The table lists the formation energy, maximum zone-centre phonon frequency without LO shift and mean nearest-neighbour distance of 11 crystals that contain indium, as calculated with PBE in VASP. The mean atomic mass is not a result of the calculations but follows from the chemical formula.

```
crystal            formation energy (eV/atom)  mean atomic mass (u)  max. phonon at Γ, no LO shift (cm⁻¹)  mean nearest-neighbour distance (Å)
Al4InP5 (R3m)                         -0.5305                  37.8                                 458.3                                2.395
Al2GaInP4 (P-42m)                     -0.4629                  45.3                                 410.1                                2.414
In2SbAs (R3m)                         -0.1591                 106.6                                 192.9                                2.731
InAlSb2 (R3m)                         -0.1275                  96.3                                 298.4                                2.740
GaInS2 (P4/mmm)                       -0.3745                  62.2                                 230.8                                2.742
AlGaIn2O6 (R3)                        -1.9446                  42.2                                 629.4                                1.976
InPb2BiO6 (Fm-3m)                     -1.0168                  83.4                                 687.5                                2.280
YAlIn2N4 (I4/mmm)                     -0.4468                  50.2                                 579.9                                2.163
AlInCdO4 (R3m)                        -1.8734                  45.5                                 648.9                                2.018
InBSbP (R3m)                           0.1186                  69.6                                 664.7                                2.208
GaInSe2 (P4/mmm)                      -0.3902                  85.6                                 140.7                                2.876
```

The highest maximum zone-centre phonon frequency without LO shift in the table is found for InPb2BiO6 (687.5 cm⁻¹), the lowest for GaInSe2 (140.7 cm⁻¹). In most cases, the maximum zone-centre phonon frequency without LO shift is lower where the mean nearest-neighbour distance is larger.

An exception is formed by InPb2BiO6 and AlGaIn2O6: InPb2BiO6 has the larger mean nearest-neighbour distance (2.280 Å against 1.976 Å), yet its maximum zone-centre phonon frequency without LO shift is higher (687.5 cm⁻¹ against 629.4 cm⁻¹). A mean maximum zone-centre phonon frequency without LO shift of 655.3 cm⁻¹ is found for the 3 crystals that contain oxygen. The others average 372.0 cm⁻¹.